### Tabulated band gap and effective hole mass of crystals of space group P1 that contain arsenic

The table below lists the band gap and effective hole mass of 12 crystals of space group P1 that contain arsenic, as calculated with PBE in GPAW 26.7.0. The crystal structures used here had previously been relaxed with PBEsol.

| crystal | band gap (eV) | hole mass (mₑ) |
|---|---|---|
| AlGa2In2As5 | 0.46 | 0.081 |
| AlGa10InAs2P10 | 0.57 | 0.217 |
| Ga6Sb2AsP3 | 0.61 | 0.119 |
| Al12BiSb2As3P6 | 0.62 | 0.243 |
| Ga4In2As3P3 | 0.69 | 0.119 |
| AlGa4InAs3P3 | 0.97 | 0.156 |
| Al3Ga2InAs4P2 | 0.99 | 0.193 |
| Ga4InAs2P3 | 1.10 | 0.154 |
| Al3Ga2InAs3P3 | 1.16 | 0.217 |
| Al6Ga4In2As3P9 | 1.39 | 0.246 |
| Si2As3PO14 | 2.79 | 2.398 |
| Si2AsP3O14 | 3.85 | 2.486 |

The data indicate that effective hole mass and band gap tend to increase together. A larger effective hole mass is mostly accompanied by a larger band gap. One exception is Al12BiSb2As3P6, compared with Ga4InAs2P3. Although the effective hole mass of Al12BiSb2As3P6 is larger (0.243 mₑ against 0.154 mₑ), its band gap (0.62 eV) is smaller than that of Ga4InAs2P3 (1.10 eV). The results for AlGa10InAs2P10 and Ga4In2As3P3 do not follow the tendency either. AlGa10InAs2P10 shows the larger effective hole mass of the two (0.217 mₑ compared with 0.119 mₑ), whereas its band gap, at 0.57 eV, is smaller than the value of 0.69 eV obtained for Ga4In2As3P3. For the 9 crystals in the table that contain gallium, the mean effective hole mass amounts to 0.167 mₑ. The remaining crystals average 1.709 mₑ.